## Maximum atomic spin moment and maximum gap near the Fermi level for a set of point defects in crystals that contain hafnium

For 8 point defects in crystals that contain hafnium, maximum atomic spin moment and maximum gap near the Fermi level were calculated with PBEsol using the unnamed code. The results are given below.

| crystal | crystal structure | defect | max. spin moment of an atom (μB) | max. gap near the Fermi level (eV) |
|---|---|---|---|---|
| ThHfSi2O8 | I-4m2 | N-doped, cell of 36 atoms | 0.4 | 3.5 |
| BaHfSO2 | P4mm | Fe-doped, cell of 40 atoms | 2.7 | 0.6 |
| HfO2 | Pca2_1 | 12.5% Y | 0.1 | 4.3 |
| ZrHfO4 | P-4m2 | 25% Bi | 0.1 | 3.2 |
| HfVO4 | P2_1 | Li interstitial, cell of 25 atoms | 1.0 | 1.5 |
| Hf3TiO8 | P-43m | Y-doped, cell of 48 atoms | 0.0 | 3.5 |
| HfTiV2O8 | Cm | V vacancy (5-fold site), cell of 35 atoms | 0.5 | 1.5 |
| HfTiO4 | P2_1 | 25% Nb | 0.2 | 2.7 |

Of all entries, Fe-doped BaHfSO2 shows the largest maximum atomic spin moment (2.7 μB) and Y-doped Hf3TiO8 the smallest (0.0 μB). The data show a tendency for maximum atomic spin moment to decrease as maximum gap near the Fermi level increases: entries with a larger maximum gap near the Fermi level mostly have a smaller maximum atomic spin moment. Compared with ZrHfO4 with 25% Bi, N-doped ThHfSi2O8 has a larger maximum gap near the Fermi level (3.5 eV against 3.2 eV) but a larger maximum atomic spin moment (0.4 μB against 0.1 μB), contrary to the tendency.